Mean nearest-neighbour distance, maximum atomic spin moment and formation energy in a set of crystals that contain palladium

For 10 crystals that contain palladium, the mean nearest-neighbour distance, maximum atomic spin moment and formation energy were calculated with PBE using VASP, and the results are collected in the table below.

| crystal | structure | mean nearest-neighbour distance (Å) | max. spin moment of an atom (μB) | formation energy (eV/atom) |
|---|---|---|---|---|
| Co3Pd | R-3m | 2.50 | 1.8 | 0.0901 |
| Co3Pd | Cu3Au type | 2.58 | 1.8 | 0.0659 |
| NiPd | C2/m | 2.55 | 0.8 | 0.0276 |
| Ni2PdPt | R3m | 2.54 | 0.8 | 0.0164 |
| MnCoCu3Pd3 | P-4m2 | 2.62 | 3.9 | −0.0471 |
| FePdB | Cm | 2.14 | 2.4 | −0.0660 |
| MnPdSb | I-4m2 | 2.70 | 4.0 | −0.2248 |
| EuPd2As2 | P4/mmm | 2.72 | 6.5 | −0.7770 |
| EuPdPtAs2 | P4/nmm | 2.67 | 6.5 | −0.7858 |
| LiFePd2O4 | C2/m | 1.91 | 2.0 | −1.0061 |

The maximum atomic spin moment and the formation energy broadly move in opposite directions: entries whose maximum atomic spin moment is larger mostly have a formation energy that is lower. One departure from the trend involves MnPdSb and LiFePd2O4. The maximum atomic spin moment is 4.0 μB for MnPdSb and 2.0 μB for LiFePd2O4, whereas the formation energy is −0.2248 eV/atom and −1.0061 eV/atom respectively, so the formation energy of MnPdSb is higher despite its larger maximum atomic spin moment.